## Density of states near the Fermi level and distance to the site's neighbours of copper-doped crystals that contain ruthenium

For 8 copper-doped crystals that contain ruthenium, we calculated the density of states near the Fermi level and distance to the site's neighbours. The calculations used PBEsol and were carried out in the unnamed plane-wave code.

| crystal | crystal structure | defect | DOS within 0.4 eV of the Fermi level (states/eV per atom) | mean distance to neighbours (Å) |
|---|---|---|---|---|
| RuSi | CsCl type | Cu-doped, cell of 32 atoms | 0.2 | 2.509 |
| Al3Ru4Mo | I4/mmm | Cu-doped, cell of 32 atoms | 0.4 | 2.623 |
| ZrRu | CsCl type | Cu-doped, cell of 32 atoms | 0.4 | 2.798 |
| AlRu | CsCl type | Cu-doped, cell of 32 atoms | 0.8 | 2.552 |
| Ru | fcc | Cu-doped, cell of 27 atoms | 1.0 | 2.688 |
| NbRu3 | P4/mmm | Cu-doped, −1.6% biaxial strain in the (001) plane, cell of 32 atoms | 1.0 | 2.704 |
| CoNi4Ru3 | P2/m | Cu-doped, cell of 32 atoms | 1.4 | 2.567 |
| CoRu | P4/mmm | Cu-doped, cell of 32 atoms | 1.4 | 2.559 |

Knowing the density of states near the Fermi level of a crystal here says little about its distance to the site's neighbours.